## The volume per atom and formation energy of crystals that contain germanium, calculated

Listed below are 12 crystals that contain germanium with their volume per atom and formation energy. All values were calculated with r2SCAN, using the unnamed plane-wave code.

```
crystal       structure  volume per atom (Å³)  formation energy (eV/atom)
Th2SiGeTe2       P4/nmm                27.199                      -1.078
Th2SiGeTe2       P4/mmm                27.142                      -1.082
Ge15Sn             P3m1                23.570                       0.038
Si5Ge5Sn2          P3m1                23.512                       0.082
Ge3As4            P-43m                23.307                      -0.011
PdGe        zinc blende                21.659                       0.044
IrGe               Pnma                15.647                      -0.331
W2Ge3            I4/mmm                15.134                       0.310
VMoGe3As             Cm                14.877                      -0.105
W4SiGe7            Imm2                14.854                       0.083
VSiGe              F222                13.493                      -0.228
WSiGe2O8           Cmm2                 9.498                      -1.995
```

The volume per atom and the formation energy show no obvious connection here. At the top of the range in formation energy stands W2Ge3, with 0.310 eV/atom. At the bottom stands WSiGe2O8, with -1.995 eV/atom. Among the crystals, the 6 that contain silicon average -0.703 eV/atom in formation energy. The others average -0.009 eV/atom.